## Maximum zone-centre phonon frequency without LO shift, density, mean nearest-neighbour distance and minimum optical phonon frequency computed for a set of crystals that contain selenium

The table lists the maximum zone-centre phonon frequency without LO shift, density, mean nearest-neighbour distance and minimum optical phonon frequency of 15 crystals that contain selenium, calculated with PET-OMat-S in UPET 0.3.1.

| crystal | structure | max. phonon at Γ, no LO shift (cm⁻¹) | density (g/cm³) | mean nearest-neighbour distance (Å) | min. optical phonon at Γ (cm⁻¹) |
|---|---|---|---|---|---|
| SbAs3Te5Se | Cm | 208 | 5.57 | 2.841 | -35 |
| Hg5TeSe2S2 | R3m | 239 | 7.38 | 2.659 | 18 |
| KLuHf2Se6 | Amm2 | 253 | 5.96 | 2.702 | -52 |
| Ni2TeSe | P-3m1 | 224 | 7.93 | 2.562 | 39 |
| CaSn2PbSe6 | P4/mmm | 208 | 5.35 | 2.858 | -116 |
| Pb4Se3S | P4/mmm | 169 | 7.77 | 3.052 | -42 |
| MgMnSeS | Pmm2 | 311 | 3.25 | 2.474 | 81 |
| Mg2ZnCdSe4 | Pm | 297 | 4.20 | 2.552 | 44 |
| InHgPSe | R3m | 285 | 6.23 | 2.569 | 32 |
| SrZnTeSe | R3m | 153 | 5.31 | 2.914 | 17 |
| La2ScAlSe6 | Fm-3m | 335 | 5.39 | 2.680 | -110 |
| Pb6Te3SeS2 | Pmmm | 173 | 7.70 | 3.105 | -79 |
| NbBiSe4 | Cm | 248 | 5.90 | 2.642 | 41 |
| Cd3PbSe2S2 | Pm | 263 | 5.24 | 2.627 | 27 |
| Ge8Te4SeS3 | R-3m | 170 | 5.51 | 2.829 | -119 |

Crystals with a higher minimum optical phonon frequency mostly had a smaller mean nearest-neighbour distance. Against this tendency, the mean nearest-neighbour distance of SrZnTeSe (2.914 Å) was larger than that of La2ScAlSe6 (2.680 Å), even though its minimum optical phonon frequency was higher (17 cm⁻¹ against -110 cm⁻¹).

The table gave phonon frequencies as computed, with imaginary frequencies written as negative values. Any negative entry therefore meant that the structure, as set up, was not stable.